## A table of density and minimum optical phonon frequency for crystals that contain oxygen

Here, 13 crystals that contain oxygen are listed with their density and minimum optical phonon frequency. Each value was computed with PET-MAD-S 1.6 in UPET 0.3.1.

```
crystal    structure  density (g/cm³)  min. optical phonon at Γ (cm⁻¹)
LiNbO3          P4mm            3.901                            202.6
Ca3SiO         Pm-3m            2.642                            131.7
ZnSnO3           R-3            6.763                            121.3
HfSiO         P4/nmm            9.542                            111.9
CaCd3O4        Pm-3m            6.953                            100.8
MgZnO2        Pmc2_1            4.279                             98.7
GaInCdO4         R3m            6.730                             68.8
Bi2SO2          Pnnm            8.934                             15.4
HfTiPb2O6       Pmm2            9.002                            -45.6
Cu2GeO3         Imm2            5.739                            -67.3
TaSbO5          Pmma            6.613                            -67.8
SiO2          P6_422            2.433                            -78.5
WSiO4           Pnc2            8.272                           -173.9
```

I could not find a clear trend between the minimum optical phonon frequency and the density in this table. The minimum optical phonon frequency ranges from -173.9 cm⁻¹ for WSiO4 to 202.6 cm⁻¹ for LiNbO3.

We wrote imaginary phonon frequencies as negative numbers in the table. Any negative value therefore shows an instability. The structure is then not stable in this form.